Gap between filled and empty levels, substitution energy and maximum atomic spin moment for a set of point defects in crystals that contain silicon

For this exercise we took 6 point defects in crystals that contain silicon and calculated their gap between filled and empty levels, substitution energy and maximum atomic spin moment with PBE, using Quantum ESPRESSO 7.5. The results are in the table.

```
crystal    crystal structure                      defect  gap between filled and empty levels (eV)  substitution energy (eV)  max. spin moment of an atom (μB)
Si3Ge3N8                P31c  Sb-doped, cell of 28 atoms                                      0.14                     6.181                              0.18
SnSiO4                  P2_1   N-doped, cell of 24 atoms                                      1.02                     4.781                              0.55
SiO2                     I-4   B-doped, cell of 36 atoms                                      0.14                     4.119                              0.19
TaInSi2O8              I-4m2  Pb-doped, cell of 48 atoms                                      0.00                     2.987                              0.19
Sc2Si2O7                C2/m  Al-doped, cell of 33 atoms                                      0.40                     2.300                              0.29
MgSiO3                  Imm2  Al-doped, cell of 30 atoms                                      0.00                     1.117                              0.09
```

The gap between filled and empty levels and the maximum atomic spin moment tended to move together. Crystals whose gap between filled and empty levels was larger mostly had a maximum atomic spin moment that was larger. Not all crystals followed this. Compared with Pb-doped TaInSi2O8, Sb-doped Si3Ge3N8 had a larger gap between filled and empty levels, 0.14 eV against 0.00 eV, and still a smaller maximum atomic spin moment, 0.18 μB against 0.19 μB. We kept every defect neutral, and we calculated the defect energies for atoms exchanged with the pure elements.